Computed lattice parameter c and density of states near the Fermi level for crystals of space group P-62m that contain germanium

This brief records the lattice parameter c and density of states near the Fermi level calculated for 6 crystals of space group P-62m that contain germanium. All values came from r2SCAN calculations run in the unnamed plane-wave code.

| crystal | c (Å) | DOS within 0.2 eV of the Fermi level (states/eV per atom) |
|---|---|---|
| Ti3Nb3SiGe2 | 3.61 | 0.71 |
| W6Si2Ge | 3.14 | 0.49 |
| Zr3Ti3SiGe2 | 3.76 | 0.56 |
| TiVGe | 3.36 | 0.74 |
| Fe6Ge2B | 2.98 | 0.44 |
| Ge | 2.98 | 0.45 |

Across the table, the density of states near the Fermi level ranged from 0.44 states/eV per atom for Fe6Ge2B to 0.74 states/eV per atom for TiVGe. The lattice parameter c mostly rose with the density of states near the Fermi level across the table. An exception appeared between TiVGe and Zr3Ti3SiGe2. The density of states near the Fermi level was 0.74 states/eV per atom for TiVGe and 0.56 states/eV per atom for Zr3Ti3SiGe2, but the lattice parameter c was 3.36 Å and 3.76 Å, so the lattice parameter c of TiVGe was smaller. For the 3 entries that contain titanium, the mean density of states near the Fermi level came to 0.67 states/eV per atom. For the others it came to 0.46 states/eV per atom.